This table collects calculated density of states near the Fermi level and net spin moment per atom for 9 films that contain copper, obtained with PBEsol in GPAW 26.7.0. The calculations used crystal structures that had been relaxed beforehand with PBE.

```json
[
  {"crystal": "CeCu2SiGe(100)", "crystal structure": "I4mm", "film": "4.1 Å", "DOS within 0.2 eV of the Fermi level (states/eV per atom)": 1.880, "net moment per atom (μB)": 0.17},
  {"crystal": "CeCu2Ge2(100)", "crystal structure": "I4/mmm", "film": "4.2 Å", "DOS within 0.2 eV of the Fermi level (states/eV per atom)": 1.864, "net moment per atom (μB)": 0.17},
  {"crystal": "CeCuAgGe2(100)", "crystal structure": "I-4m2", "film": "4.2 Å", "DOS within 0.2 eV of the Fermi level (states/eV per atom)": 1.670, "net moment per atom (μB)": 0.15},
  {"crystal": "CoCu2(110)", "crystal structure": "fluorite", "film": "3.9 Å", "DOS within 0.2 eV of the Fermi level (states/eV per atom)": 1.578, "net moment per atom (μB)": 0.67},
  {"crystal": "Ti2CuSi(010)", "crystal structure": "–", "film": "7 Å, Cu at the surface", "DOS within 0.2 eV of the Fermi level (states/eV per atom)": 1.123, "net moment per atom (μB)": 0.00},
  {"crystal": "CoCu(11-20)", "crystal structure": "WC type", "film": "3.7 Å", "DOS within 0.2 eV of the Fermi level (states/eV per atom)": 1.081, "net moment per atom (μB)": 0.94},
  {"crystal": "AlCoCu(110)", "crystal structure": "half-Heusler", "film": "9.8 Å", "DOS within 0.2 eV of the Fermi level (states/eV per atom)": 1.025, "net moment per atom (μB)": 0.30},
  {"crystal": "Al3Co5Cu5Sn2(100)", "crystal structure": "–", "film": "7 Å, Sn at the surface", "DOS within 0.2 eV of the Fermi level (states/eV per atom)": 0.915, "net moment per atom (μB)": 0.15},
  {"crystal": "Ti3CuSi2(100)", "crystal structure": "–", "film": "10 Å, Cu at the surface", "DOS within 0.2 eV of the Fermi level (states/eV per atom)": 0.859, "net moment per atom (μB)": 0.09}
]
```

- The largest net spin moment per atom belongs to CoCu(11-20), at 0.94 μB, while Ti2CuSi(010) has the smallest, at 0.00 μB.
- For these crystals, knowing the density of states near the Fermi level says little about the net spin moment per atom.
- For the 4 crystals that contain cobalt, the mean net spin moment per atom comes to 0.52 μB. The remaining crystals have a mean of 0.12 μB.